Calculated volume per atom and density of crystals that contain aluminium

The table lists the volume per atom and density of 8 crystals that contain aluminium, as calculated with PBE in Quantum ESPRESSO 7.5.

| crystal | volume per atom (Å³) | density (g/cm³) |
|---|---|---|
| Ga3AlN4 (R-3m) | 9.410 | 6.4 |
| TaAlCoNi (P4mm) | 13.028 | 10.4 |
| InAlN2 (Pna2_1) | 13.058 | 5.4 |
| Al4CoRhRu2 (P4/mmm) | 13.074 | 7.5 |
| AlCu2IN2 (I-4m2) | 13.778 | 6.2 |
| Al4Ga2SbAs4P (C222) | 24.132 | 4.0 |
| Al2In5As3P4 (R3m) | 25.974 | 4.5 |
| AlGaIn2Sb4 (Cm) | 33.030 | 5.1 |

- On the whole, a higher density goes together with a smaller volume per atom in this table.
- The tendency does not hold for every pair. For AlGaIn2Sb4, the density is higher than for Al4Ga2SbAs4P (5.1 g/cm³ and 4.0 g/cm³), but the volume per atom is larger (33.030 Å³ and 24.132 Å³).
- Although AlGaIn2Sb4 has the larger volume per atom, it is the denser of the two. The reason is that its atoms are heavier on average, 101.67 u against 58.32 u for Al4Ga2SbAs4P, and density is the mean atomic mass divided by the volume per atom.